The following values are calculated, not measured: volume per atom and density for 9 crystals of three elements, obtained with PBEsol in the unnamed code.

| crystal | structure | volume per atom (Å³) | density (g/cm³) |
|---|---|---|---|
| Hf4SiC3 | P6_3/mmc | 13.7 | 11.76 |
| ThRhSi3 | I4mm | 17.2 | 8.09 |
| Al4CoPd4 | Cm | 13.8 | 7.93 |
| Ti3WGe8 | Amm2 | 15.9 | 7.91 |
| TaInSe4 | Cmmm | 25.4 | 6.66 |
| Ga5InP6 | Cm | 20.9 | 4.30 |
| Cs5AgTe3 | P-62m | 52.3 | 4.07 |
| MgSiAs2 | I-42d | 23.3 | 3.60 |
| Ca2BrCl3 | P-6m2 | 34.2 | 2.16 |

The density ranges from 2.16 g/cm³ for Ca2BrCl3 to 11.76 g/cm³ for Hf4SiC3. The volume per atom and the density broadly move in opposite directions. Crystals with a larger volume per atom mostly have a lower density. Compare ThRhSi3 with Al4CoPd4. The volume per atom is 17.2 Å³ for ThRhSi3 and 13.8 Å³ for Al4CoPd4, so it is larger for ThRhSi3, yet the density of ThRhSi3, 8.09 g/cm³, is higher than the 7.93 g/cm³ of Al4CoPd4.